Crystals of four elements: band gap, maximum zone-centre phonon frequency without LO shift and density

The table lists 7 crystals of four elements together with their band gap, maximum zone-centre phonon frequency without LO shift and density, as calculated with PBEsol in VASP 6.6.1. Band gaps calculated with PBEsol are usually smaller than measured ones.

| crystal | band gap (eV) | max. phonon at Γ, no LO shift (cm⁻¹) | density (g/cm³) |
|---|---|---|---|
| Na2TaNbO6 (Fm-3m) | 1.896 | 954.34 | 5.6 |
| Al2Ga3InN6 (P-4m2) | 1.480 | 767.43 | 5.5 |
| ScNbPb2O6 (P4/mmm) | 1.376 | 746.59 | 8.1 |
| AlIn3As3P (P3m1) | 0.225 | 410.24 | 5.0 |
| AlGa2As2N (I-4m2) | 0.000 | 455.94 | 5.0 |
| Nb4Si2CN (P-3m1) | 0.000 | 621.14 | 7.0 |
| GaSbAsP (Pmm2) | 0.000 | 314.51 | 4.8 |

On the whole, the band gap follows the maximum zone-centre phonon frequency without LO shift upward, although some crystals may not fit the trend. The trend does not hold for Nb4Si2CN compared with AlIn3As3P. With 621.14 cm⁻¹ against 410.24 cm⁻¹, Nb4Si2CN has the higher maximum zone-centre phonon frequency without LO shift, but its band gap of 0.000 eV is smaller than that of AlIn3As3P, which is 0.225 eV. Averaged over the 3 crystals that contain arsenic, the band gap is 0.075 eV. The other crystals average 1.188 eV.